Crystals that contain tantalum: minimum direct gaps

Below you'll find 13 crystals that contain tantalum with their minimum direct gaps. These are calculated values. The method was HSE06@PBE, run in GPAW 26.7.0. The geometries come from an earlier relaxation with LDA. That is not the method behind the values here. Mean atomic mass needs no calculation here. The formula alone gives it.

\begin{tabular}{lrrr}
\hline
crystal & structure & minimum direct gap (eV) & mean atomic mass (u) \\
\hline
TaPb2BiO6 & Fm-3m & 1.7 & 90 \\
NaTaSO2 & P4/mmm & 2.6 & 54 \\
Ba2TaBiO6 & Fm-3m & 3.7 & 76 \\
Sr2TaBiO6 & I4/m & 3.8 & 66 \\
Ca2TaAlO6 & P4/mmm & 4.2 & 38 \\
LaTaO4 & P-4m2 & 4.3 & 64 \\
TaNbO5 & Pmc2\_1 & 4.7 & 51 \\
Ta2O5 & Pbam & 4.9 & 63 \\
NaTaO3 & cubic perovskite & 4.9 & 50 \\
Ta2Zn4O9 & P-3c1 & 5.1 & 51 \\
Ta2O5 & Cm & 5.1 & 63 \\
NaLiTaNbO6 & R3 & 5.2 & 40 \\
TaNbB2O8 & I-4m2 & 5.3 & 35 \\
\hline
\end{tabular}

Crystals with a higher mean atomic mass mostly have a smaller minimum direct gap. It is a tendency, not a strict rule. Against this, Ta2O5 (Cm) has a higher mean atomic mass than Ca2TaAlO6 (63 u against 38 u). Its minimum direct gap, 5.1 eV, is larger than that of Ca2TaAlO6, 4.2 eV.